This table covers 13 sheets that contain tellurium. The columns give energy above the bulk, mean nearest-neighbour distance and layer spacing, calculated with PBE+D3(BJ) in the unnamed code.

| crystal | form | energy above the bulk (J/m²) | mean nearest-neighbour distance (Å) | layer spacing (Å) |
|---|---|---|---|---|
| Cu2TeS | 2 layers | 0.885 | 2.372 | 5.573 |
| Mo3TeSeS4 | 2 layers | 0.577 | 2.445 | 6.352 |
| W2TeS3 | 3 layers | 0.691 | 2.458 | 6.416 |
| MoTeS | 2 layers | 0.808 | 2.518 | 6.442 |
| ZrTiTeSe3 | 5 layers | 0.536 | 2.618 | 6.180 |
| HfTeSe | 2 layers | 0.474 | 2.738 | 6.397 |
| TaGaTe4 | 3 layers | 0.536 | 2.746 | 6.366 |
| GaSbTeSe2 | 3 layers | 0.497 | 2.761 | 9.426 |
| ScInTe3 | 2 layers | 0.458 | 2.874 | 9.978 |
| ZrTe2 | 4 layers | 0.616 | 2.889 | 6.575 |
| Sb4Te3Se2S | 3 layers | 0.427 | 2.895 | 9.710 |
| Bi3Sb3Te5Se4 | 2 layers | 0.416 | 2.958 | 9.901 |
| Bi2Te3 | 2 layers | 0.453 | 3.097 | 10.171 |

- A larger mean nearest-neighbour distance mostly goes with a larger layer spacing.
- TaGaTe4 and MoTeS break the trend. The mean nearest-neighbour distance is larger for TaGaTe4 (2.746 Å) than for MoTeS (2.518 Å). The layer spacing is smaller for TaGaTe4 (6.366 Å) than for MoTeS (6.442 Å).
- HfTeSe and GaSbTeSe2 have nearly the same mean nearest-neighbour distance, 2.738 Å and 2.761 Å. Their layer spacing differs clearly: 6.397 Å against 9.426 Å.
- Bi2Te3 has the largest mean nearest-neighbour distance in the table, 3.097 Å. The smallest mean nearest-neighbour distance belongs to Cu2TeS, with 2.372 Å.